The table below lists the formation energy, Poisson's ratio and shear modulus of 20 crystals that contain titanium, all calculated with PET-MAD-S 1.6 in UPET 0.3.1.

```
crystal             formation energy (eV/atom)  Poisson's ratio  shear modulus (GPa)
ScTiN2 (Pmmn)                          -2.1153           0.2124               169.32
ZrHf2TiN4 (Cm)                         -1.9375           0.2466               135.42
ZrHfTi2N4 (R-3m)                       -1.9367           0.2408               143.70
Ti3CN2 (P-3m1)                         -1.7123           0.2299               165.64
HfTi5C3N3 (Cm)                         -1.5572           0.2225               176.55
HfTiNb2N4 (P2/m)                       -1.5552           0.2950               117.22
Ti4WC2N3 (R3m)                         -1.3133           0.2652               144.53
Ti4AlInN2 (P-6m2)                      -1.2723           0.1971               104.63
Ti3Al2RuN2 (P3m1)                      -0.9558           0.2045               105.28
Mg4TiN4 (P-43m)                        -0.8008           0.2367                82.75
ZrTiPt2Si4 (Pm)                        -0.6573           0.3243                59.66
Ti2TaVSi8 (C222)                       -0.4950           0.1696               126.99
Ti2TaNbSi8 (Pm)                        -0.4792           0.2218                96.31
TiNbSi2Ge2 (F222)                      -0.4394           0.1936               106.79
Ti3Ru (Cmcm)                           -0.4174           0.3139                60.17
Ti3Sn (Cu3Au type)                     -0.3206           0.3291                40.04
Ti2VGe6 (C222)                         -0.2985           0.2063                85.74
HfTiV4H8 (I-4)                         -0.2770           0.3553                49.12
Ti3W2MoSi3 (I4mm)                      -0.2304           0.3106                69.16
TiTaAl3Ag (Amm2)                       -0.2276           0.2240                79.94
```

The formation energy spans the range from -2.1153 eV/atom for ScTiN2 to -0.2276 eV/atom for TiTaAl3Ag. Where the formation energy is higher, the shear modulus is usually lower. One pair that breaks the pattern is Ti2VGe6 and ZrTiPt2Si4. Although Ti2VGe6 has a higher formation energy (-0.2985 eV/atom, compared with -0.6573 eV/atom for ZrTiPt2Si4), its shear modulus is higher (85.74 GPa, compared with 59.66 GPa). The 10 crystals that contain nitrogen have a mean formation energy of -1.5156 eV/atom, against -0.3842 eV/atom for the rest.